### Volume per atom, Fermi velocity and formation energy of crystals that contain nickel

For 7 crystals that contain nickel we now have volume per atom, Fermi velocity and formation energy, calculated at the AM05 level in VASP. They are all in the table.

| crystal | volume per atom (Å³) | mean Fermi velocity (×10⁵ m/s) | formation energy (eV/atom) |
|---|---|---|---|
| MnNiAgGe (F-43m) | 13.8 | 4.8 | 0.1087 |
| TaAlNiRu (P4mm) | 13.7 | 3.4 | −0.4434 |
| ZnNiAg2 (P4/mmm) | 14.2 | 6.4 | 0.0105 |
| In2Ni (P4/mmm) | 19.2 | 7.3 | −0.1125 |
| NiCu (Cmmm) | 10.8 | 3.0 | 0.0615 |
| FeNi3 (Fm-3m) | 10.7 | 2.5 | 0.0342 |
| CoNiP2 (P4/mmm) | 10.9 | 3.9 | −0.1971 |

The volume per atom of In2Ni is largest in the table at 19.2 Å³, while that of FeNi3 is smallest at 10.7 Å³. On the whole, crystals with a higher Fermi velocity also have a larger volume per atom, though not every pair follows this. Compare CoNiP2 with TaAlNiRu: Fermi velocity is 3.9 ×10⁵ m/s and 3.4 ×10⁵ m/s, volume per atom is 10.9 Å³ and 13.7 Å³. So CoNiP2 has the higher Fermi velocity but the smaller volume per atom.